# Crystals that contain sodium: calculated band gaps

I ran G0W0@PBE calculations in VASP for 10 crystals that contain sodium, and the table below gives the band gaps that came out of them. I should add that the structures used here had already been relaxed with PBEsol. Unlike the other columns, the mean atomic mass was not calculated but simply taken from the formula.

| crystal | band gap (eV) | mean atomic mass (u) |
|---|---|---|
| NaInCd2Se4 (I-42m) | 1.9 | 84.81 |
| Cs2NaSbCl6 (Fm-3m) | 4.9 | 62.33 |
| Na2CuBr3 (P-3m1) | 2.9 | 58.21 |
| Na2YSe2F (Cmmm) | 2.4 | 51.97 |
| NaBr (CsCl type) | 5.3 | 51.45 |
| NaCdCl3 (cubic perovskite) | 3.8 | 48.35 |
| NaNb2AgO6 (R3) | 3.5 | 41.27 |
| NaLi2Sb (P6_3mc) | 1.4 | 39.66 |
| Na2LiN3O6 (Imm2) | 6.0 | 15.91 |
| NaLi5P2 (P3m1) | 1.7 | 14.95 |

The mean atomic mass and the band gap do not seem to be connected in any obvious way here. The band gap ranges from 1.4 eV for NaLi2Sb up to 6.0 eV for Na2LiN3O6.